For 10 crystals that contain arsenic, we compute the band gap, formation energy, elastic constant C33 and longitudinal speed of sound with PBE, using GPAW 26.7.0, and collect the results in the table below.

\begin{tabular}{lrrrrr}
\hline
crystal & structure & band gap (eV) & formation energy (eV/atom) & C33 (GPa) & longitudinal speed of sound (km/s) \\
\hline
AlAsO3 & R3m & 3.8 & -1.96 & 165.2 & 6.1 \\
YAsO4 & I4\_1/amd & 3.7 & -2.35 & 300.0 & 6.5 \\
AlInAs2 & P3m1 & 0.4 & -0.34 & 120.6 & 4.6 \\
ZnGeAs2 & I-42d & 0.0 & -0.17 & 93.9 & 4.6 \\
K2Ca2AsP & P4mm & 1.5 & -0.83 & 38.4 & 4.1 \\
Al2GaSb2As & I-4m2 & 0.4 & -0.25 & 81.6 & 4.7 \\
BaCa2AsP & P4mm & 1.6 & -1.04 & 39.3 & 3.7 \\
K2Sn2SbAs & P3m1 & 0.3 & -0.36 & 32.2 & 3.2 \\
AlBSbAs & P3m1 & 0.6 & 0.04 & 195.1 & 5.7 \\
AlIn2SbAs2 & I-4m2 & 0.0 & -0.24 & 70.6 & 4.1 \\
\hline
\end{tabular}

YAsO4 has the highest elastic constant C33 in the table (300.0 GPa), and K2Sn2SbAs has the lowest elastic constant C33 (32.2 GPa). The elastic constant C33 and the longitudinal speed of sound mostly rise together: a higher elastic constant C33 usually comes with a higher longitudinal speed of sound. AlInAs2 does not follow this trend. Its elastic constant C33 is higher than that of Al2GaSb2As (120.6 GPa against 81.6 GPa), but its longitudinal speed of sound is lower (4.6 km/s against 4.7 km/s).